# Computed substitution energy and density of states near the Fermi level of selected gallium-doped crystals

The table lists the substitution energy and density of states near the Fermi level of 16 gallium-doped crystals, calculated with PBEsol in GPAW.

| crystal | crystal structure | defect | substitution energy (eV) | DOS within 0.4 eV of the Fermi level (states/eV per atom) |
|---|---|---|---|---|
| Hf8Al3Ge | P422 | Ga-doped, cell of 24 atoms | -0.42 | 0.829 |
| PtSi | Pnma | Ga-doped, cell of 32 atoms | -0.32 | 0.242 |
| Pd2Ge | P-62m | Ga-doped, cell of 27 atoms | -0.22 | 0.267 |
| WSiGe | Amm2 | Ga-doped, cell of 24 atoms | -0.20 | 0.221 |
| SiGe4Sn5 | R3m | Ga-doped, cell of 30 atoms | -0.18 | 0.108 |
| Al3Ag | Cmmm | Ga-doped, cell of 32 atoms | 0.05 | 0.338 |
| In2SbAs | R3m | Ga-doped, cell of 28 atoms | 0.08 | 0.062 |
| AlAg | Pm | Ga-doped, cell of 32 atoms | 0.08 | 0.305 |
| Al4CuRu | I422 | Ga-doped, cell of 24 atoms | 0.17 | 0.490 |
| SiGe6C | P3m1 | Ga-doped, cell of 32 atoms | 0.18 | 0.131 |
| Si | I4_1/amd | Ga-doped, cell of 32 atoms | 0.20 | 0.370 |
| AlMoB | Cmcm | Ga-doped, cell of 30 atoms | 0.33 | 0.228 |
| CoNiSi4 | Pmmn | Ga-doped, cell of 24 atoms | 0.54 | 0.228 |
| ZnAlPt6 | P4/mmm | Ga-doped, cell of 32 atoms | 0.96 | 0.691 |
| Mo5SiB2 | I4/mcm | Ga-doped, cell of 32 atoms | 1.08 | 0.614 |
| Al2CoNi | P4/mmm | Ga-doped, cell of 32 atoms | 1.79 | 0.486 |

Among these crystals, the substitution energy is highest for Ga-doped Al2CoNi (1.79 eV) and lowest for Ga-doped Hf8Al3Ge (-0.42 eV). In this table, the substitution energy and the density of states near the Fermi level show no clear relation. On average, the substitution energy is -0.17 eV for the 5 crystals that contain germanium and 0.45 eV for the rest. The defect energies are for neutral defects, with atoms exchanged with the pure elements.